# Transverse speed of sound, elastic constant C12 and volume per atom in crystals that contain sulfur, calculated values

For 13 crystals that contain sulfur, the table gives the transverse speed of sound, elastic constant C12 and volume per atom as calculated with Stillinger-Weber using LAMMPS. Mean atomic masses come from the chemical formulas, not from the calculations.

<table>
<tr><th>crystal</th><th>mean atomic mass (u)</th><th>transverse speed of sound (km/s)</th><th>C12 (GPa)</th><th>volume per atom (Å³)</th></tr>
<tr><td>Zn3Hg3TeSe2S3 (P31m)</td><td>98.3</td><td>2.1</td><td>52.2</td><td>24.881</td></tr>
<tr><td>Cd6TeS5 (P3m1)</td><td>80.2</td><td>2.7</td><td>36.4</td><td>26.188</td></tr>
<tr><td>Zn4TeSeS2 (I-42m)</td><td>66.5</td><td>2.7</td><td>63.9</td><td>22.829</td></tr>
<tr><td>Zn6TeSe4S (P3m1)</td><td>72.3</td><td>2.5</td><td>64.1</td><td>23.423</td></tr>
<tr><td>Cd8Te3Se4S (R3m)</td><td>101.9</td><td>2.1</td><td>31.6</td><td>29.553</td></tr>
<tr><td>Zn6Te5S (P-4m2)</td><td>88.5</td><td>2.1</td><td>41.8</td><td>26.845</td></tr>
<tr><td>Zn6TeSe3S2 (P3m1)</td><td>68.4</td><td>2.6</td><td>70.3</td><td>22.994</td></tr>
<tr><td>ZnS (zinc blende)</td><td>48.7</td><td>2.3</td><td>66.1</td><td>19.749</td></tr>
<tr><td>Cd5TeS4 (R3m)</td><td>81.8</td><td>2.6</td><td>35.3</td><td>26.461</td></tr>
<tr><td>Hg4TeSeS2 (P3m1)</td><td>134.1</td><td>1.5</td><td>43.2</td><td>27.730</td></tr>
<tr><td>ZnCdHgS3 (P3m1)</td><td>79.1</td><td>2.4</td><td>53.3</td><td>23.094</td></tr>
<tr><td>ZnCd2Se2S (I-4m2)</td><td>80.0</td><td>2.5</td><td>29.9</td><td>25.016</td></tr>
<tr><td>Cd6Hg2Te6SeS (R3m)</td><td>122.0</td><td>1.8</td><td>31.6</td><td>31.888</td></tr>
</table>

A larger volume per atom mostly goes with a lower elastic constant C12. Compared with ZnCd2Se2S, Hg4TeSeS2 has the larger volume per atom (27.730 Å³ against 25.016 Å³) and still the higher elastic constant C12 (43.2 GPa against 29.9 GPa). A near match in volume per atom (24.881 Å³ for Zn3Hg3TeSe2S3, 25.016 Å³ for ZnCd2Se2S) comes with a clear gap in elastic constant C12 (52.2 GPa against 29.9 GPa). Of the crystals listed, Zn6TeSe3S2 has the highest elastic constant C12, at 70.3 GPa, and ZnCd2Se2S the lowest, at 29.9 GPa. The 6 crystals that contain cadmium have a mean elastic constant C12 of 36.4 GPa. The others average 57.4 GPa.

Such calculations leave open whether all of these crystals can be made. Several are known only on paper.